### Bulk modulus, Debye temperature and volume per atom of crystals of four elements

The table lists the bulk modulus, Debye temperature and volume per atom of 9 crystals of four elements. All values were calculated with PET-OMat-S in UPET.

```
crystal	structure	bulk modulus (GPa)	elastic Debye temperature (K)	volume per atom (Å³)
Al8CoNi5Cu2	Cmmm	149.56	490	12.23
CoNiRhRu	Pc	219.98	450	12.60
GaBSbP	I2_12_12_1	84.88	398	19.31
CoPt6IrSi8	Cm	183.52	354	14.76
ZrHf2MoO8	P2	166.33	346	14.11
SiGePbC	I2_12_12_1	70.44	290	19.70
Zn2Cd3SeS4	R3m	54.83	246	24.40
Al2GaIn3Sb6	P3m1	41.43	213	33.28
ZrWSn2Se8	C2/m	28.59	189	27.47
```

The Debye temperature largely runs against the volume per atom. Crystals with a larger volume per atom mostly show a lower Debye temperature. An exception is GaBSbP. Its volume per atom of 19.31 Å³ is larger than the 14.11 Å³ of ZrHf2MoO8. Its Debye temperature of 398 K is higher than the 346 K of ZrHf2MoO8. Al8CoNi5Cu2 has the highest Debye temperature, 490 K. ZrWSn2Se8 has the lowest Debye temperature, 189 K.